For 17 point defects in crystals that contain oxygen, r2SCAN calculations in GPAW yield the gap between filled and empty levels and maximum atomic spin moment shown in the table.

```
crystal  crystal structure                                      defect  gap between filled and empty levels (eV)  max. spin moment of an atom (μB)
YTaO4                I-4m2  O vacancy (next to 2 Ta), cell of 29 atoms                                       0.2                              0.00
KNO3                   R3m                  Ba-doped, cell of 35 atoms                                       0.0                              0.08
LuAlO3                 R3c                                    12.5% Cd                                       0.0                              0.10
SrTiO3              I4/mcm                  Zn-doped, cell of 40 atoms                                       0.0                              0.15
K2MoO4              spinel                                     12.5% V                                       0.0                              0.18
NaIO2F2               Cmcm                  Cd-doped, cell of 24 atoms                                       0.0                              0.20
Ta2O5                 Cmmm                                       5% Cl                                       0.0                              0.28
Cs3TaO8              I-42m                  Cl-doped, cell of 24 atoms                                       1.2                              0.34
GeO2                rutile                                     6.25% P                                       0.8                              0.37
BaO2                I4/mmm                   Y-doped, cell of 24 atoms                                       1.8                              0.37
SiGeO4              P2_1/c                Ge vacancy, cell of 35 atoms                                       0.0                              0.44
HfO2              P4_2/mnm                Hf vacancy, cell of 23 atoms                                       0.0                              0.50
MgZnO2                  Cm                                    16.7% Cu                                       0.5                              0.67
MoPO5                 P4/n                                       10% N                                       0.8                              0.84
Cr2CoO4             spinel                Co vacancy, cell of 27 atoms                                       0.0                              2.62
Fe3PO7                 R3m   O vacancy (3-fold site), cell of 32 atoms                                       0.0                              4.07
MnAgPO4                P-1                  Si-doped, cell of 28 atoms                                       0.0                              4.37
```

Si-doped MnAgPO4 has the largest maximum atomic spin moment in the table, at 4.37 μB, and the O vacancy in YTaO4 the smallest, at 0.00 μB. These results do not tie the gap between filled and empty levels to the maximum atomic spin moment in any consistent way.